**Ionisation energy, minimum direct gap and electron affinity of films with (010) faces: calculated values**

Using VASP at the PBE level, the ionisation energy, minimum direct gap and electron affinity were worked out for 9 films with (010) faces, as the table shows. All crystal structures had been relaxed beforehand using PBEsol.

| crystal | crystal structure | film | ionisation energy (eV) | minimum direct gap (eV) | electron affinity (eV) |
|---|---|---|---|---|---|
| CaHgF4(010) | Cmmm | 11.1 Å | 7.030 | 1.9 | 5.13 |
| HfSnO4(010) | – | 10 Å, O at the surface | 6.947 | 1.5 | 5.53 |
| ZrHfS4(010) | P2_1/m | 3.8 Å | 6.398 | 2.0 | 4.57 |
| MgGeN2(010) | Pna2_1 | 10.0 Å | 5.456 | 2.2 | 3.28 |
| Al2GaAs3(010) | Imm2 | 6.0 Å | 5.144 | 0.7 | 4.88 |
| LiAuTe4(010) | P2/c | 4.4 Å | 4.974 | 1.1 | 4.07 |
| PdSeS(010) | P2_12_12_1 | 8.6 Å | 4.796 | 0.4 | 4.62 |
| SnPb4Se5(010) | R-3m | 4.3 Å | 4.597 | 1.4 | 3.26 |
| Si4GeSn(010) | Imm2 | 8.0 Å, H-capped | 4.484 | 0.9 | 3.62 |

No crystal in the table exceeded the electron affinity of HfSnO4(010), which came to 5.53 eV, and none fell below the 3.26 eV of SnPb4Se5(010). Crystals with a higher ionisation energy mostly had a larger electron affinity as well. The tendency did not hold for MgGeN2(010) and PdSeS(010). Although MgGeN2(010) had the higher ionisation energy, 5.456 eV against 4.796 eV, its electron affinity was smaller (3.28 eV against 4.62 eV). A similar departure appeared when ZrHfS4(010) was set beside Al2GaAs3(010). Although the ionisation energy of ZrHfS4(010) was higher, at 6.398 eV to 5.144 eV, its electron affinity was smaller, at 4.57 eV against 4.88 eV.